Calculated minimum optical phonon frequency, maximum zone-centre phonon frequency without LO shift, formation energy and bulk modulus for crystals that contain silver

Here we look at 7 crystals that contain silver. For each one the table gives minimum optical phonon frequency, maximum zone-centre phonon frequency without LO shift, formation energy and bulk modulus, calculated with LDA using CP2K.

| crystal | structure | min. optical phonon at Γ (cm⁻¹) | max. phonon at Γ, no LO shift (cm⁻¹) | formation energy (eV/atom) | bulk modulus (GPa) |
|---|---|---|---|---|---|
| AlGaAg2Se4 | I-4 | 28.13 | 348 | −0.50 | 67.0 |
| InAgSe2 | P-4m2 | 31.97 | 210 | −0.35 | 60.0 |
| AgBiPI | R3m | 57.58 | 257 | −0.12 | 57.5 |
| AgBiAsI | R3m | 52.62 | 181 | −0.17 | 49.4 |
| ScAgI4 | P2/m | 26.47 | 239 | −1.27 | 19.0 |
| AgBiSbI | R3m | 50.34 | 155 | −0.19 | 40.9 |
| InAgSb2 | P-6m2 | 38.14 | 151 | 0.07 | 65.4 |

Most crystals with a higher formation energy also have a higher minimum optical phonon frequency. This is a tendency, not a strict rule. InAgSb2 and AgBiAsI go against this tendency. InAgSb2 has the higher formation energy of the two (0.07 eV/atom and −0.17 eV/atom), but its minimum optical phonon frequency of 38.14 cm⁻¹ is lower than that of AgBiAsI, which is 52.62 cm⁻¹. For the minimum optical phonon frequency, the two ends of the range are AgBiPI and ScAgI4. AgBiPI sits at the top with 57.58 cm⁻¹, and ScAgI4 sits at the bottom with 26.47 cm⁻¹.